### Computed density, volume per atom, minimum direct gap and formation energy for crystals that contain selenium

The table lists the density, volume per atom, minimum direct gap and formation energy of 13 crystals that contain selenium, as calculated with r2SCAN+rVV10 in the unnamed plane-wave code.

```
crystal             density (g/cm³)  volume per atom (Å³)  minimum direct gap (eV)  formation energy (eV/atom)
MgSnSe2 (P4/nmm)                4.3                 28.85                      0.9                      -0.681
GaSe (P-6m2)                    5.0                 24.53                      1.4                      -0.677
GeSnSeS (Pm)                    5.2                 24.17                      1.1                      -0.386
Sb2Se3 (Pnma)                   5.7                 27.79                      1.1                      -0.289
Sb2TeSe2 (R-3m)                 6.1                 28.89                      0.6                      -0.194
Zr2Hf3Se10 (P-3m1)              6.6                 25.39                      1.4                      -1.556
ZrHf2Se6 (P-3m1)                6.7                 25.35                      1.4                      -1.555
Zn2HgSe3 (P1)                   7.1                 22.10                      0.9                      -0.499
Bi5SbTe7Se2 (P3m1)              7.4                 33.22                      0.2                      -0.280
SnPb2Te2Se (P-3m1)              7.6                 31.60                      0.5                      -0.475
Pb3SeS2 (Immm)                  7.8                 27.12                      0.6                      -0.710
W2Mo2TeSe7 (Cm)                 8.0                 21.32                      1.3                      -0.615
HgSnPb4Se6 (P-3m1)              8.2                 27.53                      0.4                      -0.537
```

The largest volume per atom in the table is found for Bi5SbTe7Se2 (33.22 Å³), the smallest for W2Mo2TeSe7 (21.32 Å³). Where the minimum direct gap is larger, the volume per atom is usually smaller. One exception is given by Zr2Hf3Se10 and Zn2HgSe3, with values of minimum direct gap of 1.4 eV and 0.9 eV and values of volume per atom of 25.39 Å³ and 22.10 Å³. Here the crystal with the larger minimum direct gap, Zr2Hf3Se10, has the larger volume per atom.